The table holds 8 films with (0001) faces. It lists their surface energy, work function and mean nearest-neighbour distance. The unnamed code was used to compute these with PBEsol.

```
crystal       crystal structure    film  surface energy (J/m²)  work function (eV)  mean nearest-neighbour distance (Å)
Co3Si(0001)            P6_3/mmc   5.9 Å                   2.54                5.06                                2.380
HfNi3(0001)                R-3m   6.3 Å                   2.44                4.70                                2.551
Ti(0001)                 P6/mmm   9.3 Å                   2.06                3.40                                2.615
Ti2O3(0001)                R-3c   6.9 Å                   1.84                3.13                                1.908
InNi3(0001)            P6_3/mmc   8.3 Å                   1.77                4.83                                2.500
Pd2Rh(0001)           CdI2 type   6.7 Å                   1.70                5.22                                2.685
Pt2Sn3(0001)           P6_3/mmc  13.0 Å                   0.88                3.94                                2.719
Na3Bi(0001)            P6_3/mmc   8.4 Å                   0.36                3.82                                3.283
```

Pd2Rh(0001) has the largest work function in the table, at 5.22 eV. Ti2O3(0001) has the smallest, at 3.13 eV. The work function does not follow the surface energy in any clear way here.